## Table of work function, mean nearest-neighbour distance and surface energy for films with (001) faces

Here you will find 9 films with (001) faces, each with its work function, mean nearest-neighbour distance and surface energy as calculated in VASP at the PBEsol level.

```
crystal      crystal structure    film  work function (eV)  mean nearest-neighbour distance (Å)  surface energy (J/m²)
NiO(001)             rock salt   4.1 Å                 4.5                               2.0493                   0.70
NiS2(001)                 Pa-3   8.3 Å                 4.9                               2.1484                   0.35
HfC(001)             rock salt   4.6 Å                 3.1                               2.1936                   2.10
Cu(001)                    fcc  10.7 Å                 4.7                               2.5013                   1.78
Al3Ru2(001)             I4/mmm  14.3 Å                 3.3                               2.5182                   1.46
AlAs(001)            rock salt  13.1 Å                 4.8                               2.5820                   0.54
PdSb2(001)                C2/c  15.0 Å                 4.6                               2.6177                   0.84
Ta(001)                    bcc  16.4 Å                 3.9                               2.7975                   2.74
ScBi(001)            rock salt   9.0 Å                 4.1                               2.9163                   0.59
```

The work function ranges from 3.1 eV for HfC(001) up to 4.9 eV for NiS2(001). A higher surface energy tends to come with a smaller work function in this table. It does not hold for Cu(001) and ScBi(001). Here the crystal with the higher surface energy, Cu(001) (1.78 J/m² against 0.59 J/m²), is also the one whose work function is larger (4.7 eV against 4.1 eV).